The table lists the band gap and energy above the bulk of 10 single layers that contain bromine, calculated with PBE+D3(BJ) in VASP.

```
crystal     band gap (eV)  energy above the bulk (J/m²)
InBr3                 2.9                          0.18
Bi2I5Br               2.6                          0.19
AuBr                  2.0                          0.30
ZnGeBr6               1.5                          0.21
HfTiAs2Br2            1.2                          0.42
ScNbP2Br2             1.1                          0.40
As4P3Br3              0.9                          0.32
MoAsBr                0.7                          0.73
ZrBr                  0.0                          0.35
VAsBr                 0.0                          0.65
```

Mean band gap: 0.7 eV for the 4 crystals that contain arsenic, 1.7 eV for the rest. Where the energy above the bulk is higher, the band gap tends to be smaller. Compare HfTiAs2Br2 and As4P3Br3: the energy above the bulk is 0.42 J/m² against 0.32 J/m², so higher for HfTiAs2Br2, but the band gap of HfTiAs2Br2, 1.2 eV, is larger than the 0.9 eV of As4P3Br3.